### A table of transverse speed of sound, elastic constant C13 and elastic constant C44 for crystals of space group R-3m that contain fluorine

This table shows the transverse speed of sound, elastic constant C13 and elastic constant C44 of 9 crystals of space group R-3m that contain fluorine. None of the values is measured: all were calculated in VASP 6.6.1 with PBEsol.

| crystal | transverse speed of sound (km/s) | C13 (GPa) | C44 (GPa) |
|---|---|---|---|
| NaScF4 | 3.21 | 36.5 | 35.43 |
| KYF4 | 2.86 | 29.6 | 27.96 |
| InOF | 2.54 | 137.3 | 79.42 |
| KLuF4 | 2.45 | 32.8 | 32.27 |
| BaSrMn2F12 | 2.38 | 35.8 | 23.50 |
| CsLuF4 | 2.09 | 35.1 | 29.17 |
| BaPbF6 | 1.82 | 28.3 | 15.52 |
| RbClF2 | 1.72 | 14.9 | 11.24 |
| KAsF6 | 1.55 | 8.8 | 6.99 |

- Of all the crystals listed, NaScF4 has the highest transverse speed of sound, at 3.21 km/s. The lowest transverse speed of sound belongs to KAsF6, at 1.55 km/s.
- Crystals with a higher transverse speed of sound tend to have a higher elastic constant C44 as well.
- We should not read too much into this tendency. For KYF4 the transverse speed of sound is 2.86 km/s and for KLuF4 it is 2.45 km/s, so KYF4 has the higher transverse speed of sound. Its elastic constant C44, however, is lower, at 27.96 GPa against 32.27 GPa.